For 16 crystals that contain magnesium, the minimum direct gaps given below were calculated with HSE06@PBE, using GPAW 26.7.0. The crystal structures were relaxed beforehand with PBE, a different method from the one used for these values. Values of the mean atomic mass were not calculated but follow from the composition stated in the formula.

```
crystal                    mean atomic mass (u)  minimum direct gap (eV)
LiMgF3 (cubic perovskite)                 17.65                      5.9
Mg3ZnO4 (Pm-3m)                           25.29                      4.9
MgS (rock salt)                           28.18                      4.7
MgZrF6 (Fm-3m)                            28.69                      9.5
MgZn2O3 (Cm)                              33.84                      3.2
MgZn3O4 (P-43m)                           35.56                      3.0
Ba3Mg2ZnB3O9F3 (R3)                       36.16                      5.8
Ba3Mg2CdB3O9F3 (R3)                       38.40                      5.3
MgZn2CdO4 (Cm)                            41.43                      2.3
LaYMgO4 (I4mm)                            45.16                      4.7
Mg3TeSeS (P3m1)                           51.92                      2.2
MgCd3O4 (P-43m)                           53.19                      1.7
LaLuMgO4 (I4mm)                           57.45                      4.9
Mg2Zn2TeSe3 (Fmm2)                        67.99                      2.4
MgHfAs2 (I-42d)                           88.16                      2.4
MgCdTe2 (R3m)                             97.98                      1.9
```

A higher mean atomic mass tends to accompany a smaller minimum direct gap, though not in every case. LaLuMgO4 and MgZn3O4 are one exception. LaLuMgO4 has the higher mean atomic mass of the two, 57.45 u compared with 35.56 u, while its minimum direct gap, 4.9 eV, is larger than that of MgZn3O4, 3.0 eV. Averaged over the 4 crystals that contain fluorine, the minimum direct gap is 6.6 eV. Over the other crystals it is 3.2 eV.